### Crystals that contain nickel: density and volume per atom

Below, the table shows the density and volume per atom of 6 crystals that contain nickel, as we calculate them with PET-OMAD-S in UPET. The column for mean atomic mass needs no calculation, since the formula alone determines it.

```
crystal     structure  mean atomic mass (u)  density (g/cm³)  volume per atom (Å³)
TiNiSi2        P4/mmm                 40.68            5.473                 12.34
ScAl2Ni3        P-3m1                 45.83            5.917                 12.86
LaNiSi         I4_1md                 75.23            6.344                 19.69
Y5Ni2Bi        I4/mcm                 96.36            6.611                 24.20
MgNi2AgGe2     Pmn2_1                 65.80            7.472                 14.62
NiPtSiGe           Pm                 88.62           10.543                 13.96
```

Y5Ni2Bi has the largest volume per atom in the table (24.20 Å³), and TiNiSi2 has the smallest volume per atom (12.34 Å³). Crystals with a larger volume per atom tend to have a higher mean atomic mass as well. The trend breaks for LaNiSi and NiPtSiGe. Although the volume per atom of LaNiSi is larger (19.69 Å³, compared with 13.96 Å³ for NiPtSiGe), the mean atomic mass of LaNiSi is lower (75.23 u, compared with 88.62 u).